For 16 crystals that contain tellurium we computed the volume per atom and bulk modulus with Stillinger-Weber in LAMMPS, and the results are collected in the table.

```json
[
  {"crystal": "ZnCd4Hg3Te8 (C2)", "volume per atom (Å³)": 33.1, "bulk modulus (GPa)": 43.96},
  {"crystal": "ZnCd3Te4 (P-43m)", "volume per atom (Å³)": 32.5, "bulk modulus (GPa)": 45.46},
  {"crystal": "ZnCdHg2Te4 (P-42m)", "volume per atom (Å³)": 32.4, "bulk modulus (GPa)": 45.07},
  {"crystal": "ZnCdHgTe3 (Cm)", "volume per atom (Å³)": 31.9, "bulk modulus (GPa)": 45.51},
  {"crystal": "Cd5HgTe4Se2 (P3m1)", "volume per atom (Å³)": 31.8, "bulk modulus (GPa)": 45.63},
  {"crystal": "Cd4HgTe3Se2 (R3m)", "volume per atom (Å³)": 31.4, "bulk modulus (GPa)": 46.44},
  {"crystal": "Cd2Hg2Te3S (Pm)", "volume per atom (Å³)": 31.4, "bulk modulus (GPa)": 47.57},
  {"crystal": "Cd4HgTe3Se2 (Imm2)", "volume per atom (Å³)": 31.3, "bulk modulus (GPa)": 46.44},
  {"crystal": "Zn3CdTe4 (P-43m)", "volume per atom (Å³)": 29.7, "bulk modulus (GPa)": 53.54},
  {"crystal": "Zn3Cd3Te5S (Cm)", "volume per atom (Å³)": 29.4, "bulk modulus (GPa)": 52.29},
  {"crystal": "ZnCd3Te2Se2 (Pm)", "volume per atom (Å³)": 29.4, "bulk modulus (GPa)": 52.37},
  {"crystal": "Zn4Te3Se (R3m)", "volume per atom (Å³)": 26.9, "bulk modulus (GPa)": 64.24},
  {"crystal": "Zn3HgTe2Se2 (Pmm2)", "volume per atom (Å³)": 26.8, "bulk modulus (GPa)": 64.08},
  {"crystal": "Zn3Te2Se (P6_3mc)", "volume per atom (Å³)": 26.5, "bulk modulus (GPa)": 69.46},
  {"crystal": "Zn4TeSe3 (Amm2)", "volume per atom (Å³)": 24.3, "bulk modulus (GPa)": 75.00},
  {"crystal": "Zn5Hg2TeS6 (R3m)", "volume per atom (Å³)": 22.6, "bulk modulus (GPa)": 95.97}
]
```

Among these crystals, ZnCd4Hg3Te8 has the lowest bulk modulus, 43.96 GPa, while Zn5Hg2TeS6 has the highest bulk modulus, 95.97 GPa. Crystals with a larger volume per atom tend to have a lower bulk modulus, though this is not a strict rule.

The tendency does not hold for Cd2Hg2Te3S and Cd4HgTe3Se2 (Imm2). The volume per atom of Cd2Hg2Te3S is larger, 31.4 Å³ compared with 31.3 Å³, but its bulk modulus, 47.57 GPa, is higher than that of Cd4HgTe3Se2 (Imm2), 46.44 GPa. For the 11 crystals that contain cadmium, the bulk modulus averages 47.66 GPa, compared with 73.75 GPa for all the others.